PBEsol calculations in GPAW give the minimum direct gap, ionisation energy and electron affinity shown below for 13 sheets that contain sulfur. The geometries come from an earlier PBE relaxation.

| crystal | minimum direct gap (eV) | ionisation energy (eV) | electron affinity (eV) |
|---|---|---|---|
| MgAu2SiS4 | 2.064 | 5.4 | 3.477 |
| ZnAu2SiS4 | 1.705 | 5.1 | 3.480 |
| Al3Se2S | 1.927 | 5.9 | 4.034 |
| Ga3Se2S | 2.031 | 5.9 | 4.036 |
| Bi2S2O | 1.007 | 5.1 | 4.083 |
| Mo3Se2S4 | 1.569 | 5.7 | 4.176 |
| Au2HgSiS4 | 0.991 | 5.3 | 4.408 |
| PtS2 | 1.829 | 6.4 | 4.655 |
| InBiS3 | 1.777 | 6.4 | 4.778 |
| Sb4Te2Se3S | 0.721 | 5.2 | 4.817 |
| BiAsS3 | 1.060 | 6.0 | 5.125 |
| ZrHfSe2S2 | 0.754 | 5.9 | 5.226 |
| ZrTiSnS6 | 0.868 | 6.5 | 5.989 |

Of all entries, MgAu2SiS4 has the largest minimum direct gap, at 2.064 eV, and Sb4Te2Se3S the smallest, at 0.721 eV. A larger electron affinity mostly goes with a smaller minimum direct gap. Compared with Bi2S2O, InBiS3 has a larger electron affinity (4.778 eV, 4.083 eV) and still a larger minimum direct gap (1.777 eV, 1.007 eV). Ga3Se2S is another exception: its electron affinity is larger than that of ZnAu2SiS4 (4.036 eV against 3.480 eV), yet its minimum direct gap is larger (2.031 eV against 1.705 eV). Although Ga3Se2S and Bi2S2O nearly match in electron affinity (4.036 eV against 4.083 eV), their minimum direct gaps are clearly apart, 2.031 eV against 1.007 eV.